Point defects in crystals that contain carbon: density of states near the Fermi level and distance to the site's neighbours

The table below lists the density of states near the Fermi level and distance to the site's neighbours of 12 point defects in crystals that contain carbon, all calculated with PBE in VASP.

<table>
<tr><th>crystal</th><th>crystal structure</th><th>defect</th><th>DOS within 0.4 eV of the Fermi level (states/eV per atom)</th><th>mean distance to neighbours (Å)</th></tr>
<tr><td>WC</td><td>WC type</td><td>25% Mo</td><td>0.174</td><td>2.209</td></tr>
<tr><td>Hf4C3N</td><td>Pm-3m</td><td>O-doped, cell of 32 atoms</td><td>0.180</td><td>2.376</td></tr>
<tr><td>Hf2Ti3C5</td><td>R-3m</td><td>16.7% W</td><td>0.205</td><td>2.201</td></tr>
<tr><td>YCBr</td><td>–</td><td>12.5% N, sheet</td><td>0.234</td><td>1.353</td></tr>
<tr><td>TaSiC2</td><td>P3m1</td><td>Nb-doped, +1.5% biaxial strain in the (0001) plane, cell of 32 atoms</td><td>0.245</td><td>2.101</td></tr>
<tr><td>ZrHfC2</td><td>R-3m</td><td>12.5% F</td><td>0.248</td><td>2.441</td></tr>
<tr><td>Hf3CN2</td><td>P-3m1</td><td>16.7% Zr, +0.8% biaxial strain in the (0001) plane</td><td>0.273</td><td>2.306</td></tr>
<tr><td>Hf5Al2C3</td><td>R-3m</td><td>6.67% Ta</td><td>0.280</td><td>2.306</td></tr>
<tr><td>TiTaSi2C4</td><td>P3m1</td><td>12.5% P</td><td>0.299</td><td>1.856</td></tr>
<tr><td>Zr2HfCN2</td><td>P3m1</td><td>V-doped, cell of 24 atoms</td><td>0.337</td><td>2.266</td></tr>
<tr><td>NbSiC2</td><td>P3m1</td><td>Sb-doped, cell of 36 atoms</td><td>0.368</td><td>2.170</td></tr>
<tr><td>V4AlC3</td><td>P6_3/mmc</td><td>16.7% B</td><td>0.417</td><td>2.129</td></tr>
</table>

The highest density of states near the Fermi level belongs to V4AlC3 with 16.7% B (0.417 states/eV per atom), the lowest to WC with 25% Mo (0.174 states/eV per atom). There is no clear trend linking density of states near the Fermi level to distance to the site's neighbours among these crystals. WC with 25% Mo and Sb-doped NbSiC2 are close in distance to the site's neighbours, 2.209 Å against 2.170 Å. In density of states near the Fermi level they sit well apart, 0.174 states/eV per atom against 0.368 states/eV per atom.